# Calculated work function and density of states near the Fermi level of films with (111) faces

Listed below are the work function and density of states near the Fermi level of 17 films with (111) faces, as calculated with PBE in PySCF 2.15.1. These calculations start from structures that had already been relaxed with PBEsol.

| crystal | crystal structure | film | work function (eV) | DOS within 0.2 eV of the Fermi level (states/eV per atom) |
|---|---|---|---|---|
| Ir(111) | fcc | 13.3 Å | 2.04 | 1.1 |
| Li2ZnCd(111) | – | 8 Å, Zn at the surface | 2.67 | 0.5 |
| Ta(111) | bcc | 5.7 Å | 3.76 | 1.1 |
| In2Au(111) | – | 11 Å, In at the surface | 3.99 | 0.4 |
| PtSn2(111) | – | 11 Å, Sn at the surface | 4.12 | 0.4 |
| In2Pt3Sn4(111) | – | 11 Å, In at the surface | 4.13 | 0.4 |
| W(111) | bcc | 3.6 Å | 4.15 | 1.7 |
| Mo(111) | bcc | 7.2 Å | 4.18 | 0.9 |
| Ag2Pt3Sn4(111) | – | 11 Å, Ag at the surface | 4.32 | 0.4 |
| Al3Rh(111) | Cu3Au type | 11.1 Å | 4.38 | 0.3 |
| Zr(111) | fcc | 12.9 Å | 4.44 | 1.4 |
| Ag(111) | fcc | 9.4 Å | 4.46 | 0.3 |
| Cu(111) | – | 8 Å, Cu at the surface | 4.82 | 0.3 |
| Pt3Ru2Sn4(111) | – | 11 Å, Ru at the surface | 5.19 | 0.9 |
| PtRu3(111) | Cu3Au type | 4.4 Å | 5.25 | 1.5 |
| AgPt3(111) | Cu3Au type | 9.1 Å | 5.34 | 0.8 |
| Pt(111) | fcc | 15.9 Å | 5.69 | 1.9 |

The largest work function in the table belongs to Pt(111), at 5.69 eV, and the smallest to Ir(111), at 2.04 eV. As far as this table goes, density of states near the Fermi level does not follow work function in any clear way.

For Zr(111) the work function is 4.44 eV, for Ag(111) it is 4.46 eV, almost the same. The density of states near the Fermi level differs clearly, with 1.4 states/eV per atom for Zr(111) and 0.3 states/eV per atom for Ag(111). Averaged over the 7 crystals that contain platinum, the work function is 4.86 eV, against 3.89 eV for the rest.